MACE 0.3.16 calculations at the MACE-MPA-0+D3(BJ) level supplied the lattice parameter b, minimum optical phonon frequency, shear modulus and bulk modulus of the 8 crystals of space group P2/m that contain selenium collected here.

| crystal | b (Å) | min. optical phonon at Γ (cm⁻¹) | shear modulus (GPa) | bulk modulus (GPa) |
|---|---|---|---|---|
| As4Te4SeS | 3.9342 | 51 | 8.22 | 25 |
| Sb4Te4SeS | 4.1719 | 50 | 17.74 | 32 |
| Sb4Te5Se | 4.2355 | 51 | 17.59 | 36 |
| TiPtSe2S2 | 3.5245 | -75 | 20.93 | 36 |
| HfSnSe2S2 | 3.7178 | 56 | 21.90 | 36 |
| HfPtSe4 | 3.7315 | -57 | 17.60 | 42 |
| PtSnSe2S2 | 3.7172 | 83 | 25.84 | 54 |
| WMoTeSe3 | 3.3321 | 22 | 31.61 | 58 |

- Across the table, lattice parameters b run from 3.3321 Å for WMoTeSe3 to 4.2355 Å for Sb4Te5Se.
- As a rule, though not without exceptions, the shear modulus is lower where the lattice parameter b is larger.
- One pair that goes against it is Sb4Te4SeS and As4Te4SeS. Although Sb4Te4SeS has the larger lattice parameter b, 4.1719 Å compared with 3.9342 Å, its shear modulus of 17.74 GPa is higher than the 8.22 GPa of As4Te4SeS.

Where the table lists a frequency below zero, the frequency is in fact imaginary. The structure in this form is therefore not stable.